Computed volume per atom and density, crystals that contain carbon

The table lists volume per atom and density for 11 crystals that contain carbon, calculated with PBE in VASP. Mean atomic mass comes from the formula alone, not from the calculations.

| crystal | structure | volume per atom (Å³) | density (g/cm³) | mean atomic mass (u) |
|---|---|---|---|---|
| ZrHf2C3 | Immm | 12.7 | 10.6 | 80.7 |
| Sr2C | antifluorite | 25.7 | 4.0 | 62.4 |
| CCl2F2 | P-3m1 | 14.9 | 2.7 | 24.2 |
| ZnC | Immm | 10.6 | 6.0 | 38.7 |
| CO2 | CdI2 type | 8.0 | 3.0 | 14.7 |
| Zr2C | P6/mmm | 16.5 | 6.5 | 64.8 |
| SiC | P4_2/mnm | 10.9 | 3.0 | 20.0 |
| C2N | Pn-3m | 6.7 | 3.2 | 12.7 |
| CaBeBC | P3m1 | 12.2 | 2.4 | 18.0 |
| Ti2C | Fd-3m | 13.4 | 4.4 | 35.9 |
| SiCN | Pnma | 8.1 | 3.7 | 18.0 |

ZrHf2C3 has the highest density (10.6 g/cm³), CaBeBC the lowest (2.4 g/cm³). Where the mean atomic mass is higher, the density is higher in most cases.

The comparison between CCl2F2 and C2N breaks the pattern. The mean atomic mass is 24.2 u for CCl2F2 and 12.7 u for C2N, but the density of CCl2F2, 2.7 g/cm³, is lower than the 3.2 g/cm³ found for C2N. CCl2F2 is less dense than C2N despite heavier atoms. The cause is the volume per atom, 14.9 Å³ for CCl2F2 and 6.7 Å³ for C2N, as density depends only on mass and volume per atom.